Below are 13 crystals of space group R-3m that contain sulfur. For each one the density and band gap were calculated with PBEsol, using SIESTA.

| crystal | density (g/cm³) | band gap (eV) |
|---|---|---|
| TlSbS2 | 6.4 | 0.000 |
| Ge2SeS | 5.1 | 0.000 |
| Tl2Ni3S2 | 9.3 | 0.000 |
| HfTiS4 | 5.8 | 0.000 |
| Co3Sn2S2 | 7.5 | 0.000 |
| InTlS2 | 6.7 | 0.307 |
| CsCrS2 | 4.7 | 0.716 |
| NaCrS2 | 3.3 | 0.963 |
| NaScS2 | 2.8 | 1.546 |
| Mg6ZnS7 | 3.0 | 1.899 |
| NaYS2 | 3.3 | 2.107 |
| RbYS2 | 3.7 | 2.113 |
| KYS2 | 3.2 | 2.129 |

Crystals with a higher density mostly have a smaller band gap. InTlS2 has a higher density than Ge2SeS (6.7 g/cm³ against 5.1 g/cm³). Yet its band gap is larger: 0.307 eV against 0.000 eV. RbYS2 and NaScS2 give a second exception. RbYS2 has the higher density, 3.7 g/cm³ against 2.8 g/cm³. Yet its band gap is larger, at 2.113 eV against 1.546 eV for NaScS2.